Volume per atom and density of crystals of space group Imm2

Below are 14 crystals of space group Imm2 with their volume per atom and density. The values come from calculations with PBE+D4, run in CP2K. The mean atomic mass is not a calculated result. It follows from the formula.

\begin{tabular}{lrrr}
\hline
crystal & volume per atom (Å³) & density (g/cm³) & mean atomic mass (u) \\
\hline
GaIn4Sb5 & 33.9 & 5.6 & 113.8 \\
HgO & 17.7 & 10.2 & 108.3 \\
ZnCd2Te2S & 29.3 & 5.5 & 96.2 \\
AlGa3InSb5 & 30.3 & 5.3 & 96.0 \\
AlIn2Sb2As & 30.7 & 5.2 & 95.8 \\
In3SbP2 & 28.6 & 5.1 & 88.0 \\
In3SbPN & 24.8 & 5.7 & 85.2 \\
In3AsP2 & 26.7 & 5.0 & 80.2 \\
AlGa2SbAs2 & 24.9 & 4.9 & 73.0 \\
AlGa2As2P & 22.0 & 4.4 & 57.9 \\
Zn2CdO3 & 13.5 & 6.0 & 48.5 \\
NaAlCuS3 & 17.7 & 3.3 & 34.9 \\
NaNO2 & 13.6 & 2.1 & 17.2 \\
NaLiC2 & 15.3 & 1.5 & 13.5 \\
\hline
\end{tabular}

The mean atomic mass and the density tend to rise together. A higher mean atomic mass mostly goes with a higher density. The tendency does not hold for AlIn2Sb2As and Zn2CdO3. The mean atomic mass of AlIn2Sb2As is higher (95.8 u, against 48.5 u for Zn2CdO3). Its density is lower (5.2 g/cm³, against 6.0 g/cm³). AlIn2Sb2As has heavier atoms, yet it is less dense than Zn2CdO3. The reason is that its atoms take up more room. The volume per atom is 30.7 Å³ for AlIn2Sb2As and 13.5 Å³ for Zn2CdO3. Compare also AlGa3InSb5 with In3SbPN. AlGa3InSb5 has the higher mean atomic mass of the two (96.0 u and 85.2 u). Even so, the density of AlGa3InSb5 is lower: 5.3 g/cm³, against 5.7 g/cm³ for In3SbPN. Why is AlGa3InSb5 less dense than In3SbPN although its atoms are heavier? Its atoms take more room: 30.3 Å³ against 24.8 Å³. Density is mean atomic mass over volume per atom, so this decides it. The mean density is 2.3 g/cm³ for the crystals that contain sodium. There are 3 of them. The mean for all other crystals is 5.7 g/cm³. The largest value of the density is 10.2 g/cm³, for HgO. The smallest is 1.5 g/cm³, for NaLiC2.